This exercise uses calculated data for 9 films that contain sulfur. The table gives surface energy, band gap and mean nearest-neighbour distance, obtained with r2SCAN in the unnamed plane-wave code.

```
crystal         crystal structure    film  surface energy (J/m²)  band gap (eV)  mean nearest-neighbour distance (Å)
SrSO3(010)                 P2_1/m  15.7 Å                   0.65            4.5                                 1.74
Cd5SeS4(11-20)                R3m   6.2 Å                   0.47            2.1                                 2.50
Ag2S3(100)                   Fdd2   9.0 Å                   0.42            1.1                                 2.24
PaSO(110)            half-Heusler   6.3 Å                   0.35            0.0                                 2.41
Cd5Se4S(100)                 Imm2   4.3 Å                   0.32            2.3                                 2.53
ZnCdSeS(11-20)                R3m   4.0 Å                   0.28            2.7                                 2.38
AgSbS(100)                   Pnma  12.3 Å                   0.27            0.5                                 2.46
Hg2SeS(11-20)                P3m1  10.6 Å                   0.19            0.8                                 2.56
PbS(001)                rock salt  12.0 Å                   0.17            1.8                                 2.71
```

For PbS(001) the mean nearest-neighbour distance is 2.71 Å, the largest value in the table. For SrSO3(010) it is 1.74 Å, the smallest value. There is a general trend between the surface energy and the mean nearest-neighbour distance. It is not strict, but a higher surface energy mostly means a smaller mean nearest-neighbour distance. An exception to the trend: Cd5SeS4(11-20) has a higher surface energy than ZnCdSeS(11-20) (0.47 J/m² against 0.28 J/m²), but a larger mean nearest-neighbour distance (2.50 Å against 2.38 Å).